## Calculated maximum atomic spin moment and distance to the site's neighbours of point defects in crystals that contain platinum

This table contains maximum atomic spin moment and distance to the site's neighbours of 6 point defects in crystals that contain platinum. The values come from r2SCAN calculations run in GPAW 26.7.0.

```
crystal	crystal structure	defect	max. spin moment of an atom (μB)	mean distance to neighbours (Å)
Mn2Ni5Pt	P4/mmm	20% Cu	3.667	2.5482
CuPt	P3m1	16.7% Co	2.112	2.6433
VPt3	I4/mmm	16.7% Au	1.445	2.7909
Pt	fcc	12.5% Ni	1.180	2.7652
ZrPtSe2S2	–	25% I, sheet	0.194	3.1763
PtTe2	–	7.14% P, sheet	0.167	2.3869
```

Of all entries, Mn2Ni5Pt with 20% Cu shows the largest maximum atomic spin moment (3.667 μB) and PtTe2 with 7.14% P the smallest (0.167 μB). No clear relation between distance to the site's neighbours and maximum atomic spin moment is seen in this table.